## Worked example: effective electron mass, effective hole mass, band gap and volume per atom of crystals that contain lithium

Consider the 11 crystals that contain lithium in the table below, whose effective electron mass, effective hole mass, band gap and volume per atom have been obtained from optB88-vdW calculations run in SIESTA 5.4.2.

| crystal | structure | electron mass (mₑ) | hole mass (mₑ) | band gap (eV) | volume per atom (Å³) |
|---|---|---|---|---|---|
| LiCl | rock salt | 0.41 | 1.4 | 6.43 | 17.040 |
| LiScO2 | P4_12_12 | 0.63 | 4.9 | 4.30 | 13.176 |
| LiScO2 | P6_3/mmc | 0.57 | 1.1 | 3.83 | 12.654 |
| Li3PS4 | I-42m | 1.03 | 1.3 | 2.62 | 19.730 |
| NaLiAl2Se4 | C222_1 | 0.26 | 0.9 | 2.54 | 25.894 |
| Li2MoGeO6 | R-3 | 0.99 | 2.1 | 2.03 | 9.871 |
| Li3AgCl4 | Pm-3m | 0.33 | 0.6 | 1.85 | 19.102 |
| LiScS2 | R-3m | 0.58 | 0.5 | 1.49 | 17.992 |
| Li2ZnSnSe4 | I-4 | 0.25 | 0.4 | 1.31 | 25.352 |
| LiBiO3 | R-3 | 0.30 | 3.3 | 0.70 | 13.061 |
| LiLu4InS8 | F-43m | 0.22 | 0.5 | 0.54 | 24.035 |

As a rule, though not without exceptions, a larger volume per atom goes together with a smaller effective hole mass in this table. NaLiAl2Se4 and LiScS2 go against this tendency. NaLiAl2Se4 has the larger volume per atom (25.894 Å³ against 17.992 Å³), yet its effective hole mass is larger: 0.9 mₑ against 0.5 mₑ. Among the crystals, 4 contain oxygen. Their mean volume per atom is 12.191 Å³, against 21.306 Å³ for the others.